The table below lists the calculated density of states near the Fermi level and Fermi velocity of 7 crystals that contain ruthenium, obtained with RPBE in GPAW. Structural relaxation was not part of these runs: it had been done before with PBEsol. Only the mean atomic mass was obtained without calculation, simply from the formula.

| crystal | structure | DOS within 0.2 eV of the Fermi level (states/eV per atom) | mean Fermi velocity (×10⁵ m/s) | mean atomic mass (u) |
|---|---|---|---|---|
| MnRu2Si | Heusler | 0.575 | 2.983 | 71.29 |
| Al2CoRu | P4/mmm | 0.553 | 3.924 | 53.49 |
| Al2NiRu | P4/mmm | 0.349 | 5.306 | 53.43 |
| NiPdPtRu | Pmmm | 1.497 | 3.033 | 115.32 |
| Co2RhRu | Cmmm | 1.324 | 3.615 | 80.46 |
| TiNiPtRu | P4mm | 1.068 | 2.142 | 100.68 |
| ZnRu2Si | P4/mmm | 0.885 | 3.870 | 73.90 |

The Fermi velocity ranges from 2.142 ×10⁵ m/s for TiNiPtRu up to 5.306 ×10⁵ m/s for Al2NiRu. Next, set mean atomic mass against Fermi velocity. On the whole, the crystals with a higher mean atomic mass are those with a lower Fermi velocity. Against the tendency, Co2RhRu combines a higher mean atomic mass than MnRu2Si (80.46 u against 71.29 u) with a Fermi velocity that is higher (3.615 ×10⁵ m/s against 2.983 ×10⁵ m/s).